Maximum gap near the Fermi level, change in volume per atom and distance to the site's neighbours of point defects in crystals that contain aluminium

Here we turn to 8 point defects in crystals that contain aluminium, whose maximum gap near the Fermi level, change in volume per atom and distance to the site's neighbours were calculated with r2SCAN. All calculations were made in GPAW, and the table below sets out the results.

```
crystal   crystal structure                      defect  max. gap near the Fermi level (eV)  change in volume (%)  mean distance to neighbours (Å)
Al2GaSb3               P3m1  Hg-doped, cell of 24 atoms                                0.59                  1.10                             2.78
AlAs               wurtzite  Zn-doped, cell of 36 atoms                                2.07                 -0.15                             2.45
Al5InN6                P31m  Sn-doped, cell of 36 atoms                                3.08                  3.00                             2.12
GaAlAs2                P3m1  Be-doped, cell of 48 atoms                                1.37                 -1.12                             2.31
Al2AsP                  R3m                      25% Sn                                0.32                  3.55                             2.57
Al2BP3                 P3m1                    16.7% Se                                0.58                  0.78                             2.48
AlN                wurtzite                       25% C                                2.91                  4.43                             2.00
AlGa2As3             Cmc2_1  Te-doped, cell of 24 atoms                                1.20                  3.10                             2.70
```

Crystals with a larger distance to the site's neighbours tend to have a smaller maximum gap near the Fermi level, though the rule is not without exceptions. Exceptions exist, and Hg-doped Al2GaSb3 and Al2AsP with 25% Sn provide one. Although Hg-doped Al2GaSb3 has the larger distance to the site's neighbours of the two, 2.78 Å against 2.57 Å, its maximum gap near the Fermi level of 0.59 eV is larger than that of Al2AsP with 25% Sn, 0.32 eV. Another departure concerns Te-doped AlGa2As3 and Al2BP3 with 16.7% Se. Although Te-doped AlGa2As3 has the larger distance to the site's neighbours of the two, 2.70 Å as opposed to 2.48 Å, it shows the larger maximum gap near the Fermi level: 1.20 eV against 0.58 eV for Al2BP3 with 16.7% Se. Of all the crystals in the table, Sn-doped Al5InN6 has the largest maximum gap near the Fermi level, 3.08 eV, and Al2AsP with 25% Sn the smallest, 0.32 eV.